# Crystals of space group Pmmm that contain nitrogen: volume per atom, formation energy, band gap and lattice parameter b

The table below lists the volume per atom, formation energy, band gap and lattice parameter b of 8 crystals of space group Pmmm that contain nitrogen, all calculated with LDA in CP2K.

| crystal | volume per atom (Å³) | formation energy (eV/atom) | band gap (eV) | b (Å) |
|---|---|---|---|---|
| Sc2AlInN4 | 10.630 | -1.5045 | 0.692 | 4.43 |
| YScInN3 | 12.450 | -1.4766 | 0.660 | 4.68 |
| Sc2InN3 | 11.409 | -1.5632 | 0.547 | 4.52 |
| Y2InN3 | 13.479 | -1.4336 | 0.538 | 4.78 |
| Y2ScInN4 | 12.864 | -1.6311 | 0.527 | 4.66 |
| Sn2BrNF4 | 20.568 | -1.1653 | 0.000 | 4.94 |
| Sn2NClF4 | 19.592 | -1.2547 | 0.000 | 4.72 |
| Sn2INF4 | 22.044 | -1.0412 | 0.000 | 5.27 |

No crystal here goes above the lattice parameter b of Sn2INF4, which is 5.27 Å, or below that of Sc2AlInN4, which is 4.43 Å. On the whole, crystals with a larger volume per atom also have a larger lattice parameter b, though not every pair follows this. Not all crystals follow this pattern. The volume per atom is larger for Y2ScInN4 (12.864 Å³) than for YScInN3 (12.450 Å³), whereas the lattice parameter b of Y2ScInN4 (4.66 Å) is smaller than that of YScInN3 (4.68 Å).

As a rule, the band gaps we get from LDA are smaller than the measured ones. Calculations of this kind do not tell us whether all of these crystals can actually be made. Some of them exist only on paper.